Here we look at 15 crystals of three elements. Their shear modulus, bulk modulus, minimum optical phonon frequency and Poisson's ratio were calculated with GAM, using VASP, and are given in the table.

| crystal | shear modulus (GPa) | bulk modulus (GPa) | min. optical phonon at Γ (cm⁻¹) | Poisson's ratio |
|---|---|---|---|---|
| Al2CoNi (Heusler) | 97.51 | 150.95 | 212.9 | 0.23 |
| Al2NiRh (Heusler) | 66.04 | 166.76 | 181.7 | 0.33 |
| Al2NiAg (Heusler) | 49.98 | 125.01 | 142.6 | 0.32 |
| NbAl3Ni2 (P4/mmm) | 93.19 | 155.77 | 138.5 | 0.25 |
| SrB2C2 (I4/mcm) | 92.35 | 129.02 | 134.5 | 0.21 |
| TaAl3Ni2 (P4/mmm) | 95.04 | 159.95 | 116.5 | 0.25 |
| IrGeP (Pmn2_1) | 110.99 | 148.14 | 112.1 | 0.20 |
| NiPt2Sn (P4/mmm) | 88.51 | 166.93 | 106.0 | 0.27 |
| SrCa2S3 (P-3m1) | 36.06 | 52.37 | 95.3 | 0.22 |
| AgPN2 (I-42d) | 87.03 | 169.04 | 91.3 | 0.28 |
| Mg6Se5S (C2/m) | 36.27 | 55.01 | 71.7 | 0.23 |
| SrCa2Se3 (P-3m1) | 28.10 | 41.47 | 70.3 | 0.22 |
| SrCa2Te3 (P-3m1) | 20.20 | 31.40 | 57.6 | 0.24 |
| SrRhAs (P6_3/mmc) | 23.69 | 61.09 | 52.5 | 0.33 |
| SrIrAs (P6_3/mmc) | 29.10 | 70.70 | 43.4 | 0.32 |

Crystals with a higher shear modulus mostly also have a higher minimum optical phonon frequency. One case that goes against this is IrGeP compared with Al2NiRh. With a shear modulus of 110.99 GPa against 66.04 GPa, IrGeP has the higher shear modulus, but its minimum optical phonon frequency of 112.1 cm⁻¹ is lower than the 181.7 cm⁻¹ of Al2NiRh. Looking at the minimum optical phonon frequency, the two ends are Al2CoNi (212.9 cm⁻¹) and SrIrAs (43.4 cm⁻¹).